Calculations with HISS+SOC in the unnamed code supply the density, volume per atom and minimum direct gap of 8 crystals of two elements, and these values make up the table below. The column of mean atomic masses is derived from the formulas and not from the calculations.

```
crystal,structure,mean atomic mass (u),density (g/cm³),volume per atom (Å³),minimum direct gap (eV)
BeO,rock salt,12.51,3.6,5.82,12.270
BeO,wurtzite,12.51,3.1,6.76,10.995
SrO,rock salt,51.81,5.1,16.93,5.587
HfS2,Pca2_1,80.87,6.8,19.64,2.736
ZrS2,Pca2_1,51.78,4.3,19.93,2.409
SnS2,Pbcn,60.94,4.7,21.61,0.399
GeSe2,I-42d,76.86,4.6,27.80,3.217
GeTe,R3m,100.11,6.0,27.87,1.204
```

A general tendency may be observed here: the larger the minimum direct gap, the smaller, as a rule, the volume per atom. The tendency does not hold in every case. Compare GeSe2 and ZrS2: the former has the larger minimum direct gap (3.217 eV against 2.409 eV), but its volume per atom is larger (27.80 Å³ against 19.93 Å³). Of the crystals in the table, BeO (rock salt) has the largest minimum direct gap, at 12.270 eV, and SnS2 the smallest, at 0.399 eV.